## Computed Fermi velocity and density of states near the Fermi level of crystals that contain cobalt

This table collects calculated Fermi velocity and density of states near the Fermi level for 7 crystals that contain cobalt. The calculations used PW91 and were carried out in GPAW. Geometries come from a prior relaxation with PBEsol. The column for mean atomic mass is derived from the formula of each crystal and involves no calculation.

\begin{tabular}{lrrrr}
\hline
crystal & structure & mean Fermi velocity (×10⁵ m/s) & mean atomic mass (u) & DOS within 0.2 eV of the Fermi level (states/eV per atom) \\
\hline
Co2W & I4/mmm & 1.831 & 101 & 1.4 \\
NbAlCoRu & P4mm & 2.913 & 70 & 0.7 \\
CoCu & WC type & 3.179 & 61 & 1.0 \\
CoGe & P6\_3/mmc & 3.295 & 66 & 0.9 \\
NbCoIrRu & Pmmm & 4.209 & 111 & 0.8 \\
Al2CoCu & P4/mmm & 5.022 & 44 & 0.4 \\
In2CoCu & Heusler & 5.523 & 88 & 0.6 \\
\hline
\end{tabular}

The largest and smallest values of Fermi velocity are found for In2CoCu (5.523 ×10⁵ m/s) and Co2W (1.831 ×10⁵ m/s) respectively. Crystals with a higher density of states near the Fermi level tend to have a lower Fermi velocity, though not without exception.

The tendency does not hold for CoGe and NbAlCoRu. Although CoGe has a higher density of states near the Fermi level (0.9 states/eV per atom against 0.7 states/eV per atom), its Fermi velocity is higher (3.295 ×10⁵ m/s against 2.913 ×10⁵ m/s). Of the crystals listed, 3 contain copper. Their mean Fermi velocity is 4.575 ×10⁵ m/s, while the others average 3.062 ×10⁵ m/s.